Properties of crystals of space group Pm-3: lattice parameter a, density and formation energy

The table lists the lattice parameter a, density and formation energy of 7 crystals of space group Pm-3, as calculated with PET-OMAD-S in UPET.

| crystal | a (Å) | density (g/cm³) | formation energy (eV/atom) |
|---|---|---|---|
| Nb6InSn | 5.261 | 9.019 | -0.11 |
| GaMo6Bi | 5.030 | 11.151 | 0.13 |
| GaMo6Sb | 4.986 | 10.275 | -0.08 |
| AlPtMo6 | 4.938 | 11.001 | -0.22 |
| GaMo6As | 4.909 | 10.114 | -0.16 |
| GaMo6P | 4.865 | 9.755 | -0.24 |
| V6AlSb | 4.818 | 6.748 | -0.20 |

The lattice parameter a ranges from 4.818 Å for V6AlSb to 5.261 Å for Nb6InSn. In general, the lattice parameter a is larger where the formation energy is higher. An exception is seen for GaMo6Bi and Nb6InSn: GaMo6Bi has the higher formation energy of the two (0.13 eV/atom against -0.11 eV/atom), yet its lattice parameter a is smaller (5.030 Å against 5.261 Å). The lattice parameter a increases steadily down the group in the series GaMo6P 4.865 Å, GaMo6As 4.909 Å, GaMo6Sb 4.986 Å, GaMo6Bi 5.030 Å, in which only one element is varied.